# Survey of crystals that contain hafnium: Debye temperature, mean nearest-neighbour distance and Poisson's ratio

For 10 crystals that contain hafnium, the Debye temperature, mean nearest-neighbour distance and Poisson's ratio were calculated with PET-MAD-S 1.6, using UPET 0.3.1. The table collects the results.

```
crystal	elastic Debye temperature (K)	mean nearest-neighbour distance (Å)	Poisson's ratio
Hf3TiAl2C2 (P-6m2)	471	2.3951	0.168
Zr2Hf2C3N (R-3m)	567	2.2956	0.213
ZrHf3SiCN2 (P1)	428	2.1965	0.243
HfNbC2 (P-6m2)	510	2.2681	0.264
Hf3Rh3Si2Ge (P-6)	370	2.5663	0.282
HfWSiC (R3m)	380	2.2890	0.303
HfNF (P-1)	326	2.0566	0.319
HfTiW2O8 (Cmmm)	501	1.9936	0.321
Hf2Ge3SnN8 (Pm)	328	1.9010	0.340
ZrHfSi2 (P4/mmm)	312	2.6740	0.342
```

The highest Poisson's ratio belongs to ZrHfSi2 (0.342), the lowest Poisson's ratio to Hf3TiAl2C2 (0.168). The Poisson's ratio and the Debye temperature tend to move in opposite directions: a higher Poisson's ratio usually comes with a lower Debye temperature. Compare HfTiW2O8 with Hf3Rh3Si2Ge: a higher Poisson's ratio for HfTiW2O8 (0.321 against 0.282) comes with a higher Debye temperature (501 K against 370 K). Averaged over the 5 crystals that contain carbon, the Poisson's ratio is 0.238. For the remaining crystals it is 0.321.